Surface energy and density of states near the Fermi level of films with (11-20) faces

This table records the surface energy and density of states near the Fermi level obtained for 16 films with (11-20) faces. All values were calculated with PBEsol in FLEUR.

| crystal | crystal structure | film | surface energy (J/m²) | DOS within 0.2 eV of the Fermi level (states/eV per atom) |
|---|---|---|---|---|
| Ti(11-20) | P6/mmm | 4.5 Å | 2.1 | 2.2 |
| PtRh(11-20) | R-3m | 6.8 Å | 2.5 | 1.9 |
| NiPt(11-20) | R-3m | 9.4 Å | 2.4 | 1.6 |
| IrRu(11-20) | WC type | 8.1 Å | 3.8 | 1.5 |
| Ti2C(11-20) | R-3m | 6.1 Å | 3.2 | 1.2 |
| ZrHf(11-20) | WC type | 11.1 Å | 1.9 | 1.0 |
| Re(11-20) | hcp | 12.4 Å | 3.5 | 0.8 |
| TiS(11-20) | WC type | 11.3 Å | 2.0 | 0.8 |
| AlNi(11-20) | R-3m | 8.1 Å | 1.9 | 0.6 |
| SrSi2(11-20) | R-3m | 9.7 Å | 1.0 | 0.5 |
| S(11-20) | Pm-3m | 8.9 Å | 0.4 | 0.5 |
| NbN(11-20) | WC type | 10.3 Å | 3.2 | 0.5 |
| Ag(11-20) | hcp | 5.7 Å | 1.2 | 0.4 |
| AgAu(11-20) | R-3m | 8.6 Å | 1.2 | 0.3 |
| Bi(11-20) | R-3m | 13.6 Å | 0.5 | 0.3 |
| Ag2F(11-20) | CdI2 type | 7.4 Å | 0.8 | 0.1 |

Crystals with a higher surface energy mostly had a higher density of states near the Fermi level as well. Against this tendency, the density of states near the Fermi level of Re(11-20) (0.8 states/eV per atom) was lower than that of Ti(11-20) (2.2 states/eV per atom), even though its surface energy was higher (3.5 J/m² against 2.1 J/m²). Averaged over the 3 crystals that contain silver, the surface energy was 1.1 J/m². For the remaining crystals the mean was 2.2 J/m². IrRu(11-20) had the highest surface energy in the table (3.8 J/m²), and S(11-20) had the lowest surface energy (0.4 J/m²).